Using Elk with LDA, the minimum direct gaps were calculated for 6 crystals of space group P4_2/mnm, and the table below presents them side by side. Before these calculations, the crystal structures had been relaxed with a different method, namely PBEsol. While the other values are calculated, the mean atomic mass simply follows from the chemical formula of each crystal.

| crystal | minimum direct gap (eV) | mean atomic mass (u) |
|---|---|---|
| GeO2 | 1.49 | 35 |
| BeO | 7.15 | 13 |
| HfO2 | 3.83 | 70 |
| SnO2 | 0.82 | 50 |
| TiO2 | 1.80 | 27 |
| SiO2 | 5.33 | 20 |

BeO stands out with a minimum direct gap of 7.15 eV, the largest in the table, while the minimum direct gap of SnO2, at 0.82 eV, is the smallest. If we order the crystals by mean atomic mass, we see that those with a higher mean atomic mass mostly have a smaller minimum direct gap, though not in every case. A counterexample is provided by HfO2, whose mean atomic mass of 70 u is higher than the 35 u of GeO2, while its minimum direct gap (3.83 eV) is nevertheless larger than the 1.49 eV of GeO2.